A table of volume per atom, minimum optical phonon frequency and maximum zone-centre phonon frequency without LO shift for crystals that contain phosphorus

The table below collects the volume per atom, minimum optical phonon frequency and maximum zone-centre phonon frequency without LO shift for 9 crystals that contain phosphorus, computed with PBEsol in the unnamed plane-wave code. Keep in mind that the mean atomic mass is not an output of the calculations, because the formula fixes it.

```
crystal,structure,volume per atom (Å³),mean atomic mass (u),min. optical phonon at Γ (cm⁻¹),"max. phonon at Γ, no LO shift (cm⁻¹)"
Ba8P4H2O,I4/mmm,28.5,82.7,-169.0,955
Ge3P2N2,P2_1/m,16.7,44.0,48.6,835
AlGaPN,Pmm2,15.1,35.4,150.8,573
Al2In3P5,I-4m2,23.3,55.3,55.6,422
Al3SbAsP,Cm,23.9,51.4,73.5,413
CaLiP,P-62m,18.8,26.0,149.9,399
In6SbAsP4,Cm,27.2,84.1,44.2,323
CaCuP,P6_3/mmc,17.8,44.9,102.6,311
GaIn3Sb3P,Pmm2,30.6,101.3,34.7,278
```

Nothing in the table has a minimum optical phonon frequency above that of AlGaPN, 150.8 cm⁻¹, or below that of Ba8P4H2O, -169.0 cm⁻¹. As a rough rule in this table, a higher minimum optical phonon frequency goes along with a lower mean atomic mass, with some exceptions. Take Al3SbAsP and Ge3P2N2, though. The minimum optical phonon frequency of Al3SbAsP is higher, 73.5 cm⁻¹ to 48.6 cm⁻¹, but its mean atomic mass, at 51.4 u, is higher than the 44.0 u of Ge3P2N2. A negative value in this phonon table is shorthand for an imaginary frequency. Once you have one of those, you know the structure wouldn't stay in this form.